## The gap between filled and empty levels and maximum atomic spin moment of point defects in crystals that contain oxygen from calculation

Each of the 18 point defects in crystals that contain oxygen in the table has been treated with WC in GPAW, and the gap between filled and empty levels and maximum atomic spin moment given there are the results of these calculations. For the structures themselves, a prior relaxation with PBEsol was used.

```
crystal	crystal structure	defect	gap between filled and empty levels (eV)	max. spin moment of an atom (μB)
MnCrO4	P2_1/m	12.5% N	0.000	2.68
Na3In2CoO6	C2/m	16.7% N	0.000	0.57
MoO3	P2_1/c	La-doped, cell of 32 atoms	0.332	0.50
TiO2	P2_1/c	Ti vacancy, cell of 23 atoms	0.000	0.48
LiTaO3	Cmcm	Sn-doped, cell of 30 atoms	0.130	0.37
Al4Bi2O9	Pbam	Bi vacancy, cell of 29 atoms	0.000	0.29
Ti3SiO8	P-4m2	As-doped, cell of 24 atoms	0.325	0.29
ZrTiO4	Pmc2_1	Cl-doped, cell of 24 atoms	0.130	0.27
MgTiO3	–	N-doped, sheet, cell of 30 atoms	0.722	0.27
Al3GaO6	R3	Pb-doped, cell of 40 atoms	0.016	0.24
WMoO6	P4/nmm	N-doped, cell of 32 atoms	0.000	0.23
ZrHfO4	P2_1/m	12.5% N	0.320	0.22
InCuO2	P6_3/mmc	In vacancy, cell of 31 atoms	0.000	0.22
Li2ZrTeO6	R3	Zr-on-Te antisite, cell of 40 atoms	0.000	0.20
ZnSiO3	Ibam	25% In	0.028	0.15
NaCoO2	R-3m	Na vacancy, cell of 27 atoms	0.000	0.12
SiGeO4	C222_1	Ga-doped, cell of 24 atoms	0.000	0.10
ScZnGaO4	R3m	Cd-doped, cell of 28 atoms	0.000	0.09
```

The largest maximum atomic spin moment in the table, 2.68 μB, belongs to MnCrO4 with 12.5% N, whereas Cd-doped ScZnGaO4 has the smallest, 0.09 μB. No clear relation between gap between filled and empty levels and maximum atomic spin moment emerges from this table.